Below are the change in volume per atom, maximum gap near the Fermi level and distance to the site's neighbours of 10 antimony-doped crystals. Every value was computed with PBE using VASP.

| crystal | crystal structure | defect | change in volume (%) | max. gap near the Fermi level (eV) | mean distance to neighbours (Å) |
|---|---|---|---|---|---|
| Si3N4 | P31c | Sb-doped, cell of 28 atoms | 5.00 | 1.532 | 2.05 |
| MgCdSn2O6 | R3 | Sb-doped, cell of 40 atoms | 0.93 | 1.401 | 2.07 |
| InP | zinc blende | Sb-doped, cell of 32 atoms | 1.67 | 0.323 | 2.78 |
| Ba2ZrTiO6 | Fm-3m | Sb-doped, cell of 40 atoms | 0.43 | 1.183 | 2.14 |
| ZnGeO3 | R-3 | Sb-doped, cell of 40 atoms | 3.40 | 1.671 | 2.06 |
| HfNiSn | half-Heusler | Sb-doped, cell of 24 atoms | −0.12 | 0.400 | 2.63 |
| LaTi2TaO8 | I-4m2 | Sb-doped, cell of 36 atoms | 2.00 | 1.080 | 1.99 |
| Pb2SeS | R-3m | Sb-doped, cell of 28 atoms | 0.16 | 0.374 | 3.11 |
| Ba2TiSnO6 | Fm-3m | Sb-doped, cell of 40 atoms | 0.84 | 1.269 | 2.13 |
| MgAlGaO4 | Imma | Sb-doped, cell of 28 atoms | 5.18 | 1.318 | 2.21 |

Sb-doped ZnGeO3 has the largest maximum gap near the Fermi level in the table, at 1.671 eV, while Sb-doped InP has the smallest maximum gap near the Fermi level, at 0.323 eV. A larger distance to the site's neighbours tends to go with a smaller maximum gap near the Fermi level, although not in every case. This does not hold for Sb-doped MgCdSn2O6 and Sb-doped LaTi2TaO8. The distance to the site's neighbours of Sb-doped MgCdSn2O6 is larger (2.07 Å against 1.99 Å), but its maximum gap near the Fermi level of 1.401 eV is larger than the 1.080 eV of Sb-doped LaTi2TaO8. Taking only the 6 crystals that contain oxygen, the mean maximum gap near the Fermi level is 1.320 eV. For the others it is 0.657 eV.